Band gaps across crystals of space group R-3m that contain bismuth

I ran LDA (VWN) calculations in FLEUR on 8 crystals of space group R-3m that contain bismuth, and the table below collects their band gaps. The crystal structures were relaxed beforehand with PBEsol. The mean atomic mass needs no calculation. It is fixed by the formula.

| crystal | mean atomic mass (u) | band gap (eV) |
|---|---|---|
| NaBiS2 | 74.0 | 1.34 |
| RbBiS2 | 89.6 | 1.26 |
| RbBiSe2 | 113.1 | 0.99 |
| RbBiTe2 | 137.4 | 0.98 |
| PbBi | 208.1 | 0.00 |
| Bi4Te3 | 174.1 | 0.00 |
| InBi | 161.9 | 0.00 |
| AgBiTe2 | 143.0 | 0.00 |

The series RbBiS2 1.26 eV, RbBiSe2 0.99 eV, RbBiTe2 0.98 eV varies a single element down its group. The band gap falls throughout. Where the mean atomic mass is higher, the band gap is usually smaller.

LDA (VWN) usually gives band gaps smaller than those measured.